### Table of density, band gap and lattice parameter c for crystals of space group P-4m2 that contain germanium

Below are 9 crystals of space group P-4m2 that contain germanium with their density, band gap and lattice parameter c. The values come from r2SCAN+rVV10 calculations run in VASP. The mean atomic mass is not a calculated result. It follows from the chemical formula.

```
crystal,mean atomic mass (u),density (g/cm³),band gap (eV),c (Å)
SiGe2C,46,4.7,0.0,5.15
ZrSiGe2,66,4.4,0.0,6.27
SiGe2Pb,95,6.1,0.0,6.02
GeSnPb2,151,7.2,0.0,6.54
SiGe2Sn,73,4.9,0.3,5.85
SiGeSn2,85,5.1,0.3,6.05
Si2GeSn,62,4.3,0.4,5.81
Si3Ge,39,3.2,0.5,5.48
GeSiC2,31,4.7,1.8,4.45
```

The lattice parameter c ranges from 4.45 Å for GeSiC2 to 6.54 Å for GeSnPb2. The mean atomic mass mostly follows the lattice parameter c. A larger lattice parameter c usually comes with a higher mean atomic mass. ZrSiGe2 and SiGe2Pb go against this. Although ZrSiGe2 has the larger lattice parameter c of the two (6.27 Å and 6.02 Å), its mean atomic mass of 66 u is lower than the 95 u of SiGe2Pb. The mean lattice parameter c is 6.06 Å for the 4 crystals that contain tin and 5.47 Å for all others.